We ran PBE calculations in VASP on 13 crystals of space group I4/mmm, and what you see in the table are the resulting formation energy and net spin moment per atom.

```json
[
  {"crystal": "MnFeNi2", "formation energy (eV/atom)": 0.00, "net moment per atom (μB)": 1.839},
  {"crystal": "Fe5CuPd2N2", "formation energy (eV/atom)": -0.07, "net moment per atom (μB)": 1.369},
  {"crystal": "K2Ni5Sn3", "formation energy (eV/atom)": -0.11, "net moment per atom (μB)": 0.000},
  {"crystal": "La2Zn10Ni", "formation energy (eV/atom)": -0.26, "net moment per atom (μB)": 0.000},
  {"crystal": "ScZn8Ni4", "formation energy (eV/atom)": -0.28, "net moment per atom (μB)": 0.000},
  {"crystal": "YZn8Ni4", "formation energy (eV/atom)": -0.30, "net moment per atom (μB)": 0.000},
  {"crystal": "CeAl2Ga2", "formation energy (eV/atom)": -0.43, "net moment per atom (μB)": 0.144},
  {"crystal": "V4Ni4Si5P2", "formation energy (eV/atom)": -0.48, "net moment per atom (μB)": 0.000},
  {"crystal": "Ca2Co3As4", "formation energy (eV/atom)": -0.58, "net moment per atom (μB)": 0.000},
  {"crystal": "Ca2CoPd2Sb4", "formation energy (eV/atom)": -0.61, "net moment per atom (μB)": 0.077},
  {"crystal": "Na4MnTe2Cl2", "formation energy (eV/atom)": -0.99, "net moment per atom (μB)": 0.544},
  {"crystal": "SrCaCr2O4", "formation energy (eV/atom)": -2.12, "net moment per atom (μB)": 0.742},
  {"crystal": "La2CoO4", "formation energy (eV/atom)": -2.64, "net moment per atom (μB)": 0.227}
]
```

If you try to match net spin moment per atom against formation energy, nothing systematic comes out here. The 6 crystals that contain nickel have a mean formation energy of −0.24 eV/atom, and the rest have one of −1.06 eV/atom. For formation energy, the two ends are MnFeNi2 at 0.00 eV/atom and La2CoO4 at −2.64 eV/atom.